Here we collect 10 films that contain aluminium and list their electron affinity, minimum direct gap and ionisation energy. All values were calculated with HSE06, using the unnamed plane-wave code. Keep in mind that the structures were not relaxed with the same method: the relaxation was done with PBE.

<table>
<tr><th>crystal</th><th>crystal structure</th><th>film</th><th>electron affinity (eV)</th><th>minimum direct gap (eV)</th><th>ionisation energy (eV)</th></tr>
<tr><td>Al2O3(100)</td><td>Pbcn</td><td>7.1 Å</td><td>1.62</td><td>5.60</td><td>7.2</td></tr>
<tr><td>ScAlMgO4(11-20)</td><td>R3m</td><td>6.5 Å</td><td>1.73</td><td>5.14</td><td>6.8</td></tr>
<tr><td>AlInCu2O4(11-20)</td><td>P-3m1</td><td>6.2 Å</td><td>3.77</td><td>1.69</td><td>5.4</td></tr>
<tr><td>ZnAlInO4(11-20)</td><td>R3m</td><td>8.2 Å</td><td>3.86</td><td>3.18</td><td>7.0</td></tr>
<tr><td>Al2Ga3AsP4(11-20)</td><td>R3m</td><td>7.9 Å</td><td>3.96</td><td>2.30</td><td>5.9</td></tr>
<tr><td>NbAlO4(100)</td><td>C2/m</td><td>17.5 Å</td><td>4.00</td><td>4.85</td><td>8.7</td></tr>
<tr><td>Al6As5P(10-10)</td><td>P31m</td><td>6.0 Å</td><td>4.28</td><td>2.02</td><td>6.0</td></tr>
<tr><td>AlInO3(11-20)</td><td>R3c</td><td>10.4 Å</td><td>4.38</td><td>3.21</td><td>7.6</td></tr>
<tr><td>Al5P3N2(11-20)</td><td>R3m</td><td>5.4 Å</td><td>4.38</td><td>1.41</td><td>5.8</td></tr>
<tr><td>Al3GaInAs5(11-20)</td><td>R3m</td><td>6.2 Å</td><td>4.68</td><td>1.05</td><td>5.6</td></tr>
</table>

Of all the crystals listed, Al2O3(100) has the largest minimum direct gap (5.60 eV) and Al3GaInAs5(11-20) the smallest (1.05 eV). In most cases, going to a crystal with a higher ionisation energy also brings a larger minimum direct gap.

The tendency does not hold everywhere. Take NbAlO4(100) and Al2O3(100): NbAlO4(100) has the higher ionisation energy, 8.7 eV against 7.2 eV, but its minimum direct gap of 4.85 eV is smaller than the 5.60 eV of Al2O3(100). Look also at AlInO3(11-20) and ScAlMgO4(11-20). The ionisation energy is higher for AlInO3(11-20), with 7.6 eV against 6.8 eV for ScAlMgO4(11-20). The minimum direct gap of AlInO3(11-20), however, is smaller: 3.21 eV for AlInO3(11-20) against 5.14 eV for ScAlMgO4(11-20). The 6 crystals that contain oxygen have a mean minimum direct gap of 3.94 eV. For the others the mean is 1.69 eV.